This table contains 9 crystals with the wurtzite structure. Their lattice parameter a and Young's modulus were not taken from experiment but calculated with LDA in the unnamed code.

| crystal | a (Å) | Young's modulus (GPa) |
|---|---|---|
| CdO | 3.585 | 43.24 |
| InAs | 4.251 | 71.25 |
| InP | 4.111 | 86.69 |
| MgO | 3.274 | 89.70 |
| AlAs | 3.971 | 101.53 |
| GaAs | 3.948 | 112.88 |
| ZnO | 3.187 | 117.10 |
| TaN | 3.103 | 194.52 |
| WN | 2.872 | 219.27 |

The Young's modulus and the lattice parameter a largely run in opposite directions: the larger the lattice parameter a, the lower the Young's modulus in most cases. One deviation is found for InP and CdO. The lattice parameter a is 4.111 Å for InP and 3.585 Å for CdO, while the Young's modulus is 86.69 GPa and 43.24 GPa, so the Young's modulus of InP is higher despite its larger lattice parameter a.